Calculation of mean nearest-neighbour distance and band gap for crystals that contain selenium

This table contains 13 crystals that contain selenium. Their mean nearest-neighbour distance and band gap were computed in VASP 6.6.1 with r2SCAN+D3(BJ).

| crystal | structure | mean nearest-neighbour distance (Å) | band gap (eV) |
|---|---|---|---|
| VSe2 | CdI2 type | 2.468 | 0.00 |
| Zr3TeSe5 | P3m1 | 2.712 | 0.00 |
| NbMoSe4 | P-3m1 | 2.561 | 0.00 |
| ReMoSeS3 | Pm | 2.401 | 0.00 |
| Zr2SeS3 | P3m1 | 2.602 | 0.24 |
| P2Te2Se | R-3m | 2.698 | 0.33 |
| WSe3 | P4/mbm | 2.293 | 0.46 |
| Pt2SeS3 | P-3m1 | 2.406 | 0.51 |
| Sb2TeSe2 | R3m | 2.903 | 0.53 |
| W3MoSe4S4 | Pm | 2.446 | 0.92 |
| Sn3Se5S | P31m | 2.655 | 1.05 |
| Al6Te2Se3S | Cm | 2.449 | 1.46 |
| AlSe | P6_3mc | 2.441 | 1.49 |

The largest mean nearest-neighbour distance in the table is found for Sb2TeSe2 (2.903 Å), the smallest for WSe3 (2.293 Å). In this set, the band gap and the mean nearest-neighbour distance appear to be unrelated.